Poisson's ratio, formation energy and shear modulus: results for crystals that contain selenium

Below are 6 crystals that contain selenium with their Poisson's ratio, formation energy and shear modulus. We computed them with r2SCAN+D3(BJ), using VASP.

```
crystal           Poisson's ratio  formation energy (eV/atom)  shear modulus (GPa)
In2SeS (Cm)                  0.25                      −0.689                18.37
GaInSe2 (R3m)                0.24                      −0.643                19.86
Ga4TeSeS2 (P3m1)             0.24                      −0.630                20.12
Ga2TeSe (P6_3mc)             0.23                      −0.516                19.27
Sb2Se3 (R-3m)                0.24                      −0.276                22.00
Sb2Te2Se3 (C2/m)             0.21                      −0.056                 9.74
```

In formation energy, In2SeS sits at the bottom with −0.689 eV/atom. Sb2Te2Se3 sits at the top with −0.056 eV/atom. Where the Poisson's ratio is higher, the formation energy is usually lower.

Sb2Se3 and Ga2TeSe break the trend. With 0.24, the Poisson's ratio of Sb2Se3 is higher than the 0.23 of Ga2TeSe. The formation energy of Sb2Se3 is higher, though: −0.276 eV/atom against −0.516 eV/atom. The 3 crystals that contain gallium have a mean formation energy of −0.596 eV/atom. For the others, the mean is −0.340 eV/atom.